**Computed density of states near the Fermi level, degree of spin polarisation near the Fermi level and net spin moment per atom for a set of crystals that contain manganese**

The table holds density of states near the Fermi level, degree of spin polarisation near the Fermi level and net spin moment per atom for 11 crystals that contain manganese. The values come from PBE calculations run in VASP 6.6.1. The geometries come from a prior relaxation with PBEsol.

```
crystal      structure  DOS within 0.2 eV of the Fermi level (states/eV per atom)  degree of spin polarisation (%)  net moment per atom (μB)
Mn2FePd4Pt        Pmm2                                                      0.806                               32                     1.532
VMnB              Fmmm                                                      0.913                                0                     0.154
MnAgBr2            R3m                                                      0.444                               79                     1.048
MnHg2Sn2          Fmmm                                                      0.366                               50                     0.184
MnGaCo2        Heusler                                                      0.532                               76                     1.019
Mn3Al           I4/mmm                                                      0.951                               49                     0.353
MnHg2Pb2          Fmmm                                                      0.582                               14                     0.534
Mn2GaCo4Si        R-3m                                                      0.372                               95                     1.125
Mn3Al2Co3N2       Pmmm                                                      0.778                                3                     0.145
Mn3BN3          P4/mmm                                                      0.642                               14                     1.184
MnHg2Ge2          Fmmm                                                      0.368                               51                     0.159
```

As a rule, a higher density of states near the Fermi level goes with a lower degree of spin polarisation near the Fermi level, though not in every case. MnAgBr2 goes against this: its density of states near the Fermi level is higher than that of MnHg2Sn2 (0.444 states/eV per atom against 0.366 states/eV per atom), yet its degree of spin polarisation near the Fermi level is higher (79 % against 50 %). MnHg2Sn2 (density of states near the Fermi level 0.366 states/eV per atom) and Mn2GaCo4Si (density of states near the Fermi level 0.372 states/eV per atom) are close in density of states near the Fermi level but differ clearly in degree of spin polarisation near the Fermi level, 50 % against 95 %. Going down the group, each step lowers the degree of spin polarisation near the Fermi level: MnHg2Ge2 51 %, MnHg2Sn2 50 %, MnHg2Pb2 14 %. Of all entries, Mn2GaCo4Si has the highest degree of spin polarisation near the Fermi level, at 95 %, and VMnB the lowest, at 0 %.